Grüneisen parameter, mean nearest-neighbour distance and shear modulus across crystals of space group Pm-3m

This table gathers the Grüneisen parameter, mean nearest-neighbour distance and shear modulus of 8 crystals of space group Pm-3m, all computed at the PBEsol level with VASP.

```
crystal,Grüneisen parameter at 300 K,mean nearest-neighbour distance (Å),shear modulus (GPa)
Sc3TlB,1.259,2.509,58
K8Te3Se,1.305,3.400,7
Na8SeS3,1.321,2.832,18
Sc3InN,1.368,2.393,89
Sc3InO,1.596,2.381,70
K4IBr3,1.672,3.347,7
Zr3TiC4,1.709,2.297,170
Ti3GaN4,1.933,2.114,139
```

Broadly speaking, mean nearest-neighbour distance and Grüneisen parameter move in opposite directions in this table. The trend fails for K4IBr3 against Sc3TlB: K4IBr3 leads in mean nearest-neighbour distance (3.347 Å against 2.509 Å), but its Grüneisen parameter is larger (1.672 against 1.259). The spread in Grüneisen parameter is bounded by Sc3TlB, at 1.259, and Ti3GaN4, at 1.933.